Below are maximum atomic spin moment and maximum gap near the Fermi level for 14 point defects in crystals that contain oxygen. All values come from WC calculations run in GPAW. The geometries come from a prior relaxation with r2SCAN.

| crystal | crystal structure | defect | max. spin moment of an atom (μB) | max. gap near the Fermi level (eV) |
|---|---|---|---|---|
| LiCrO2 | R-3m | P-doped, cell of 28 atoms | 2.68 | 0.30 |
| WO3 | P4/ncc | 8.33% N | 0.22 | 0.37 |
| SnO2 | rutile | 25% Na | 0.45 | 1.10 |
| NbSbO4 | Pna2_1 | 25% Sn | 0.25 | 1.22 |
| ScTaO4 | P2_1 | 12.5% N | 0.25 | 1.86 |
| LiIO3 | P6_3 | Co-doped, cell of 30 atoms | 1.85 | 2.09 |
| HfTiAl4O10 | Amm2 | 10% N | 0.24 | 2.12 |
| YInO3 | R32 | In vacancy, cell of 29 atoms | 0.32 | 2.26 |
| MgTiO3 | – | Ti-on-Mg antisite, sheet, cell of 30 atoms | 0.70 | 2.62 |
| LaY2AlO6 | R3 | 16.7% N | 0.26 | 2.65 |
| NaHO | P2_1/m | H vacancy, cell of 23 atoms | 0.47 | 2.68 |
| NbAlO4 | C2/m | 25% Sn | 0.41 | 3.18 |
| ScAl3O6 | R3 | 16.7% N | 0.27 | 3.32 |
| YAsO4 | I4_1/a | Ca-doped, cell of 24 atoms | 0.05 | 3.97 |

Compared crystal by crystal, maximum gap near the Fermi level and maximum atomic spin moment follow no recognizable pattern. Similar maximum gap near the Fermi level does not mean similar maximum atomic spin moment: Co-doped LiIO3 and HfTiAl4O10 with 10% N have maximum gaps near the Fermi level of 2.09 eV and 2.12 eV, yet maximum atomic spin moments of 1.85 μB and 0.24 μB.